# Outward shift of the neighbours and maximum shift of a host atom calculated for point defects in crystals that contain selenium

For 8 point defects in crystals that contain selenium, the outward shift of the neighbours and maximum shift of a host atom were obtained from PBE+D3(BJ) calculations carried out in the unnamed code, and the results are compiled below.

| crystal | crystal structure | defect | mean outward shift of neighbours (Å) | max. shift of a host atom (Å) |
|---|---|---|---|---|
| Hf4TiSe8S2 | P3m1 | Se vacancy (site 3 of 8), cell of 44 atoms | 0.275 | 0.29 |
| TiSe2 | CdI2 type | Ti vacancy, cell of 26 atoms | 0.003 | 0.04 |
| NbSeS | P6_3mc | Se-on-S antisite, cell of 24 atoms | 0.070 | 0.08 |
| Ga9In3Te2SeS9 | P31m | Ga-on-S antisite (site 2 of 4), cell of 24 atoms | 0.052 | 0.27 |
| WMo3Se6S2 | Cm | Mo vacancy (site 1 of 3), cell of 23 atoms | −0.008 | 0.48 |
| Ga3InSeS3 | P3m1 | Se vacancy, cell of 31 atoms | −0.209 | 0.22 |
| W2Mo2Te7Se | Pm | Te vacancy (site 6 of 7), cell of 23 atoms | 0.114 | 0.14 |
| ZrTi2Se5S | P3m1 | S-on-Se antisite (site 4 of 5), cell of 36 atoms | −0.041 | 0.04 |

The maximum shifts of a host atom are not ordered in any evident manner by the outward shifts of the neighbours.